Calculations with optB88-vdW in CP2K gave the mean nearest-neighbour distance and density of the 6 crystals that contain boron in this table. Only the mean atomic mass is taken from the formula. The calculations do not supply it.

| crystal | mean nearest-neighbour distance (Å) | density (g/cm³) | mean atomic mass (u) |
|---|---|---|---|
| AlB3Sb2N2 (Pmm2) | 1.700 | 4.4 | 41.4 |
| B6As (R-3m) | 1.786 | 3.6 | 20.0 |
| Ga5BP2N4 (P3m1) | 1.950 | 5.0 | 39.8 |
| Ga5BAs2N4 (P3m1) | 1.970 | 5.5 | 47.1 |
| Ga5BSb2N4 (P3m1) | 1.999 | 5.7 | 54.9 |
| GaBAs2 (P-4m2) | 2.248 | 5.1 | 57.6 |

Of these, GaBAs2 has the largest mean nearest-neighbour distance (2.248 Å) and AlB3Sb2N2 the smallest mean nearest-neighbour distance (1.700 Å). As a tendency, the mean nearest-neighbour distance is larger where the mean atomic mass is higher. AlB3Sb2N2 breaks this tendency: its mean atomic mass is higher than that of B6As (41.4 u against 20.0 u), yet its mean nearest-neighbour distance is smaller (1.700 Å against 1.786 Å). The mean nearest-neighbour distance grows at every step along Ga5BP2N4 1.950 Å, Ga5BAs2N4 1.970 Å, Ga5BSb2N4 1.999 Å, where one element moves down its group.